### Crystals of space group R3m: computed elastic constant C13 and transverse speed of sound

Listed are 16 crystals of space group R3m with their elastic constant C13 and transverse speed of sound, all calculated with PET-MAD-S 1.6 as implemented in UPET.

```
crystal      C13 (GPa)  transverse speed of sound (km/s)
Rb2SI3Br3         6.61                               1.3
Ga5SbAsP3        32.12                               3.0
AlInBiP          34.21                               2.0
MgZnTe2          23.90                               1.9
ZrGe2N4         128.88                               3.7
Sn4Te3SeS4       23.64                               1.8
AuSbTe2          33.89                               1.5
ZnAlAsS          35.87                               3.1
Al3Ga2As3P2      33.98                               3.3
Y2Sc4InN7        80.26                               4.9
CdHgTeSe         31.29                               1.4
CaScAgN2         59.18                               2.7
NaAsNF           32.17                               2.7
SiPb3            27.00                               1.3
Sc3AlInN5        92.37                               5.1
YZrHCl           24.84                               2.8
```

The elastic constant C13 tends to follow the transverse speed of sound: a higher transverse speed of sound usually comes with a higher elastic constant C13. The tendency does not hold for YZrHCl and AuSbTe2. With a higher transverse speed of sound (2.8 km/s against 1.5 km/s), YZrHCl still has a lower elastic constant C13 (24.84 GPa against 33.89 GPa). The mean elastic constant C13 is 78.57 GPa for the 5 crystals that contain nitrogen and 27.94 GPa for all others.